Below are mean nearest-neighbour distance and in-plane Young's modulus of 11 single layers that contain sulfur. All values were calculated in the unnamed plane-wave code with LDA.

```
crystal  mean nearest-neighbour distance (Å)  in-plane Young's modulus (N/m)
WSeS                                   2.428                          141.35
MoSeS                                  2.421                          128.23
TaSeS                                  2.482                          102.70
InBiS3                                 2.618                           76.45
SnS2                                   2.553                           72.79
Sn4SeS7                                2.564                           71.30
Sn2Se3S                                2.635                           65.16
ZrSnS4                                 2.530                           59.64
PbS                                    2.643                           57.95
GeS                                    2.362                           39.76
SnS                                    2.539                           33.94
```

Across the table, in-plane Young's modulus and mean nearest-neighbour distance vary without a clear relation.